# Crystals that contain oxygen: effective electron mass, refractive index and band gap

Calculated data: effective electron mass, refractive index and band gap of 14 crystals that contain oxygen. Method: EV93. Program: VASP 6.6.1. The crystal structures come from an earlier relaxation with r2SCAN.

<table>
<tr><th>crystal</th><th>structure</th><th>electron mass (mₑ)</th><th>long-wavelength refractive index</th><th>band gap (eV)</th></tr>
<tr><td>Sr3Ta2O8</td><td>R-3m</td><td>0.5</td><td>1.8</td><td>5.0</td></tr>
<tr><td>Ca3Ta2O8</td><td>R-3m</td><td>0.5</td><td>1.9</td><td>4.9</td></tr>
<tr><td>La2CdSiO6</td><td>R-3</td><td>1.0</td><td>2.2</td><td>4.0</td></tr>
<tr><td>BaSrCa2Nb2O9</td><td>P-3m1</td><td>1.0</td><td>2.0</td><td>3.4</td></tr>
<tr><td>SrCa3Nb2O9</td><td>P-3m1</td><td>0.9</td><td>2.0</td><td>3.3</td></tr>
<tr><td>Mg2AlGa3O8</td><td>Cm</td><td>0.3</td><td>1.9</td><td>3.3</td></tr>
<tr><td>Ba2SrCaNb2O9</td><td>P-3m1</td><td>1.0</td><td>2.1</td><td>3.2</td></tr>
<tr><td>Ti2SiGeO8</td><td>I-4m2</td><td>4.0</td><td>2.4</td><td>2.8</td></tr>
<tr><td>LaCuO2</td><td>P6_3/mmc</td><td>1.0</td><td>2.2</td><td>2.7</td></tr>
<tr><td>SiGeSn2O8</td><td>I-4m2</td><td>0.2</td><td>2.0</td><td>2.1</td></tr>
<tr><td>Sc2CuAgO4</td><td>P-6m2</td><td>0.8</td><td>2.4</td><td>1.9</td></tr>
<tr><td>WSe3O12</td><td>R-3</td><td>0.6</td><td>2.6</td><td>1.3</td></tr>
<tr><td>Al2CuAgO4</td><td>P-6m2</td><td>0.7</td><td>2.3</td><td>1.1</td></tr>
<tr><td>CuAgBi2O4</td><td>P-6m2</td><td>0.5</td><td>2.5</td><td>0.8</td></tr>
</table>

Band gap ranges from 0.8 eV for CuAgBi2O4 to 5.0 eV for Sr3Ta2O8. The refractive index mostly runs against the band gap. A larger band gap tends to mean a lower refractive index. An example that breaks the trend is La2CdSiO6, whose band gap of 4.0 eV is larger than the 2.1 eV of SiGeSn2O8, but whose refractive index of 2.2 is higher than the 2.0 of SiGeSn2O8. The 3 crystals that contain silver have a mean band gap of 1.3 eV. The others have a mean band gap of 3.3 eV.